## A comparison of change in volume per atom and distance to the site's neighbours among point defects in crystals that contain tungsten

Using PBE+D3(BJ) calculations run in GPAW, the change in volume per atom and distance to the site's neighbours were determined for 11 point defects in crystals that contain tungsten. The results are shown below.

| crystal | crystal structure | defect | change in volume (%) | mean distance to neighbours (Å) |
|---|---|---|---|---|
| TaWMo2Se8 | P3m1 | Bi-doped, cell of 36 atoms | 0.6 | 3.02 |
| W3MoSe5S3 | P3m1 | Bi-doped, cell of 36 atoms | 1.3 | 2.88 |
| W2Mo2Se3S5 | P3m1 | Cl-doped, cell of 36 atoms | -0.2 | 2.51 |
| TaWSe2S2 | P-6m2 | Nb-doped, cell of 24 atoms | -0.1 | 2.47 |
| WMo3Te8 | Pm | 12.5% Sb | -1.1 | 2.81 |
| WMo3S8 | P-6m2 | 12.5% Br | 2.8 | 2.68 |
| TaWS4 | P-6m2 | Cl-doped, cell of 24 atoms | 0.2 | 2.54 |
| TaWSe3S | P3m1 | Bi-doped, cell of 24 atoms | 1.2 | 3.03 |
| W2Mo2SeS7 | P3m1 | Te-doped, cell of 48 atoms | 1.5 | 2.70 |
| TaW2MoS8 | Pmm2 | Bi-doped, cell of 24 atoms | 5.8 | 2.65 |
| WMoTe2S2 | P3m1 | Bi-doped, cell of 36 atoms | -0.1 | 2.87 |

The two ends of the range in distance to the site's neighbours are marked by Bi-doped TaWSe3S, with 3.03 Å, and by Nb-doped TaWSe2S2, with 2.47 Å. The distance to the site's neighbours and the change in volume per atom do not appear to be related in any consistent way for these crystals.